**Calculated elastic constant C33, density, longitudinal speed of sound and shear modulus of crystals that contain chromium**

Listed below are 11 crystals that contain chromium with their elastic constant C33, density, longitudinal speed of sound and shear modulus. All values were computed with PET-OMat-S using UPET.

```
crystal      structure  C33 (GPa)  density (g/cm³)  longitudinal speed of sound (km/s)  shear modulus (GPa)
Ti2CrAl12Mo     P4/mmm      228.3             3.86                                7.50                   81
HfCrC2          P4/mmm      491.8             9.71                                6.55                  139
HfCr2N3         I4/mmm      433.1             8.94                                6.09                   99
Li2Cr3SeO8        R-3m      260.1             4.13                                7.10                   68
Cr4GaIn         P4/nmm      154.8             7.92                                5.27                   77
NbCr2MoN2         P4mm      505.9             8.08                                7.67                  138
Cr2W2PN3          P3m1      580.6            11.02                                6.40                  161
NbCr4C5           R-3m      393.9             6.59                                8.02                  140
HfNbCrN3          P3m1      300.2             9.62                                6.25                  110
Li4Cr3NiO8        R-3m      182.7             4.25                                6.84                   58
Cr3W2N5          P-6m2      582.0            10.63                                5.85                  131
```

A higher shear modulus mostly goes with a higher elastic constant C33 in these crystals. Counter to this, NbCr4C5 combines a higher shear modulus than Cr3W2N5 (140 GPa against 131 GPa) with a lower elastic constant C33 (393.9 GPa against 582.0 GPa). Extremes of elastic constant C33: maximum 582.0 GPa (Cr3W2N5), minimum 154.8 GPa (Cr4GaIn). Within the table, the 5 crystals that contain nitrogen show a mean elastic constant C33 of 480.4 GPa, compared with 285.3 GPa for those that do not.